## Calculated effective electron mass, elastic constant C11 and effective hole mass for crystals of two elements

This table gives calculated values of the effective electron mass, elastic constant C11 and effective hole mass for 8 crystals of two elements, obtained with PBEsol+D3(BJ) in SIESTA 5.4.2. The mean atomic mass follows from the formula of each crystal and therefore does not depend on the calculations.

| crystal | structure | electron mass (mₑ) | C11 (GPa) | mean atomic mass (u) | hole mass (mₑ) |
|---|---|---|---|---|---|
| Cu2Se | Pn-3m | 0.276 | 55.5 | 69 | 0.66 |
| GaAs | wurtzite | 0.036 | 133.8 | 72 | 0.09 |
| Cu2S | Pn-3m | 0.196 | 82.0 | 53 | 0.43 |
| InP | zinc blende | 0.056 | 95.5 | 73 | 0.13 |
| MgS | rock salt | 0.320 | 180.8 | 28 | 0.48 |
| SiC | P6_3mc | 0.487 | 501.0 | 20 | 0.63 |
| MgO | rock salt | 0.343 | 335.7 | 20 | 0.85 |
| Cu2O | Pn-3m | 0.909 | 156.0 | 48 | 0.32 |

Crystals with a higher mean atomic mass tend to have a lower elastic constant C11. Compare GaAs (mean atomic mass 72 u, elastic constant C11 133.8 GPa) with Cu2S (mean atomic mass 53 u, elastic constant C11 82.0 GPa). The mean atomic mass is higher for GaAs, but the elastic constant C11 is higher, contrary to the tendency.

Another exception is InP. Its mean atomic mass of 73 u is higher than the 69 u of Cu2Se, yet its elastic constant C11, 95.5 GPa, is higher than that of Cu2Se (55.5 GPa). Among the 3 crystals that contain copper, the elastic constant C11 averages 97.8 GPa, and among the others it averages 249.4 GPa. Of the crystals listed, SiC has the highest elastic constant C11, 501.0 GPa, and Cu2Se has the lowest, 55.5 GPa.